Take 8 crystals of space group Pm-3m. Their maximum atomic spin moment and volume per atom were worked out with PBE in VASP 6.6.1, and that is what the table shows. The mean atomic mass column is different from the others, since it comes straight from the formula rather than from any calculation.

| crystal | mean atomic mass (u) | max. spin moment of an atom (μB) | volume per atom (Å³) |
|---|---|---|---|
| Mn3ZnC | 48.44 | 2.40 | 11.6 |
| Fe3Co8Si5 | 48.71 | 2.85 | 11.0 |
| GaFe3N | 50.25 | 1.82 | 10.9 |
| Co11Si4Ge | 52.08 | 1.38 | 11.0 |
| ScHfCo2 | 85.33 | 0.84 | 15.6 |
| Eu3GaO | 108.32 | 6.59 | 24.3 |
| Gd3AlGe | 114.27 | 6.82 | 32.5 |
| CoNi3Pt8 | 149.64 | 2.05 | 16.0 |

The mean atomic mass and the volume per atom go the same way on the whole, in that the higher the one, the larger the other, as a rule rather than without fail. An exception is GaFe3N: its mean atomic mass is higher than that of Mn3ZnC (50.25 u against 48.44 u), yet its volume per atom is smaller (10.9 Å³ against 11.6 Å³).